This entry holds the formation energy, volume per atom and Young's modulus of 8 crystals that contain tantalum, as calculated with PET-MAD-S 1.6 in UPET.

```
crystal     structure  formation energy (eV/atom)  volume per atom (Å³)  Young's modulus (GPa)
HfTa2Nb3C6         Cm                      -0.795                11.377                 383.51
Ti2TaVSi8        C222                      -0.495                13.591                 297.06
ZrTaSi2        Pmn2_1                      -0.737                16.192                 250.26
TaMoSiC           R3m                      -0.299                13.340                 236.60
Ta2NbW5        I4/mmm                      -0.066                16.648                 219.23
Ta2Nb3C5        P-6m2                      -0.329                11.659                 213.48
TaPtMo2      P4_2/mmc                      -0.225                16.004                 207.18
ZrHfTaSi           Pm                      -0.273                19.167                 124.83
```

The highest Young's modulus in the table belongs to HfTa2Nb3C6 (383.51 GPa), the lowest to ZrHfTaSi (124.83 GPa). Broadly, a higher formation energy comes with a lower Young's modulus in this table, although the pattern is not strict. For Ta2NbW5 and ZrHfTaSi the order is different: Ta2NbW5 has the higher formation energy (-0.066 eV/atom versus -0.273 eV/atom), while its Young's modulus (219.23 GPa) is higher than that of ZrHfTaSi (124.83 GPa).

These results say nothing about whether every one of these crystals can actually be made, and some are known only from calculations.